Net spin moment per atom and density of states near the Fermi level of films with (100) faces

Below are 12 films with (100) faces with their net spin moment per atom and density of states near the Fermi level. All values were calculated with LDA using VASP. Relaxation of the structures was done first, with PBE.

```json
[
  {"crystal": "Mn2SiGe(100)", "crystal structure": "P2_1", "film": "4.6 Å", "net moment per atom (μB)": 1.1, "DOS within 0.2 eV of the Fermi level (states/eV per atom)": 0.75},
  {"crystal": "CaMnSi(100)", "crystal structure": "P4/nmm", "film": "3.9 Å", "net moment per atom (μB)": 1.0, "DOS within 0.2 eV of the Fermi level (states/eV per atom)": 0.99},
  {"crystal": "MnGeSn(100)", "crystal structure": "P4/nmm", "film": "10.8 Å", "net moment per atom (μB)": 0.8, "DOS within 0.2 eV of the Fermi level (states/eV per atom)": 0.99},
  {"crystal": "TaMn(100)", "crystal structure": "Cmmm", "film": "11.1 Å", "net moment per atom (μB)": 0.7, "DOS within 0.2 eV of the Fermi level (states/eV per atom)": 0.90},
  {"crystal": "NiPt(100)", "crystal structure": "–", "film": "9 Å, Pt at the surface", "net moment per atom (μB)": 0.5, "DOS within 0.2 eV of the Fermi level (states/eV per atom)": 1.85},
  {"crystal": "Ni2PtRu(100)", "crystal structure": "–", "film": "9 Å, Ru at the surface", "net moment per atom (μB)": 0.5, "DOS within 0.2 eV of the Fermi level (states/eV per atom)": 1.98},
  {"crystal": "Ni2CuPt(100)", "crystal structure": "–", "film": "9 Å, Cu at the surface", "net moment per atom (μB)": 0.4, "DOS within 0.2 eV of the Fermi level (states/eV per atom)": 1.53},
  {"crystal": "Al2GaCo3(100)", "crystal structure": "–", "film": "8 Å, Ga at the surface", "net moment per atom (μB)": 0.3, "DOS within 0.2 eV of the Fermi level (states/eV per atom)": 1.11},
  {"crystal": "Al2Co3Si(100)", "crystal structure": "–", "film": "8 Å, Si at the surface", "net moment per atom (μB)": 0.3, "DOS within 0.2 eV of the Fermi level (states/eV per atom)": 1.10},
  {"crystal": "AlCo(100)", "crystal structure": "–", "film": "8 Å, Al at the surface", "net moment per atom (μB)": 0.2, "DOS within 0.2 eV of the Fermi level (states/eV per atom)": 1.10},
  {"crystal": "Al2Co3Ge(100)", "crystal structure": "–", "film": "8 Å, Ge at the surface", "net moment per atom (μB)": 0.2, "DOS within 0.2 eV of the Fermi level (states/eV per atom)": 1.11},
  {"crystal": "LaCoSi(100)", "crystal structure": "P4/nmm", "film": "10.1 Å", "net moment per atom (μB)": 0.0, "DOS within 0.2 eV of the Fermi level (states/eV per atom)": 0.60}
]
```

Of all entries, Ni2PtRu(100) has the highest density of states near the Fermi level, at 1.98 states/eV per atom, and LaCoSi(100) the lowest, at 0.60 states/eV per atom. Sorting by net spin moment per atom gives no recognisable order in density of states near the Fermi level. For the 3 crystals that contain nickel, the mean density of states near the Fermi level is 1.79 states/eV per atom, against 0.96 states/eV per atom for the others.